**The formation energy and mean nearest-neighbour distance of crystals that contain tungsten, as calculated**

For 9 crystals that contain tungsten, I calculated the formation energy and mean nearest-neighbour distance with rMS-RPBEl in VASP, and the results are in the table below. Unlike the other columns, the mean atomic mass is simply worked out from the formula.

```json
[
  {"crystal": "Pt3W (I4/mmm)", "mean atomic mass (u)": 192.3, "formation energy (eV/atom)": -0.288, "mean nearest-neighbour distance (Å)": 2.739},
  {"crystal": "NbW (Cmmm)", "mean atomic mass (u)": 138.4, "formation energy (eV/atom)": -0.058, "mean nearest-neighbour distance (Å)": 2.783},
  {"crystal": "TiIrWMo (F-43m)", "mean atomic mass (u)": 130.0, "formation energy (eV/atom)": -0.340, "mean nearest-neighbour distance (Å)": 2.702},
  {"crystal": "WMo2 (P4/mmm)", "mean atomic mass (u)": 125.2, "formation energy (eV/atom)": -0.010, "mean nearest-neighbour distance (Å)": 2.730},
  {"crystal": "Ta3WN4 (P-6m2)", "mean atomic mass (u)": 97.8, "formation energy (eV/atom)": -0.709, "mean nearest-neighbour distance (Å)": 2.214},
  {"crystal": "Ta2WMoN4 (Amm2)", "mean atomic mass (u)": 87.2, "formation energy (eV/atom)": -0.496, "mean nearest-neighbour distance (Å)": 2.198},
  {"crystal": "TaWMo2N4 (Amm2)", "mean atomic mass (u)": 76.6, "formation energy (eV/atom)": -0.288, "mean nearest-neighbour distance (Å)": 2.178},
  {"crystal": "WMo3N4 (P-6m2)", "mean atomic mass (u)": 66.0, "formation energy (eV/atom)": -0.067, "mean nearest-neighbour distance (Å)": 2.164},
  {"crystal": "BaWO4 (I4_1/a)", "mean atomic mass (u)": 64.2, "formation energy (eV/atom)": -2.501, "mean nearest-neighbour distance (Å)": 1.967}
]
```

NbW has the largest mean nearest-neighbour distance in the table, at 2.783 Å, and BaWO4 the smallest, at 1.967 Å. Where the mean nearest-neighbour distance is larger, the mean atomic mass tends to be higher too. NbW doesn't follow this. Its mean nearest-neighbour distance is larger than that of Pt3W (2.783 Å against 2.739 Å), yet its mean atomic mass, 138.4 u, is lower than the 192.3 u of Pt3W. For Pt3W and WMo2, a similar mean nearest-neighbour distance (2.739 Å, 2.730 Å) goes with a clearly different mean atomic mass (192.3 u, 125.2 u).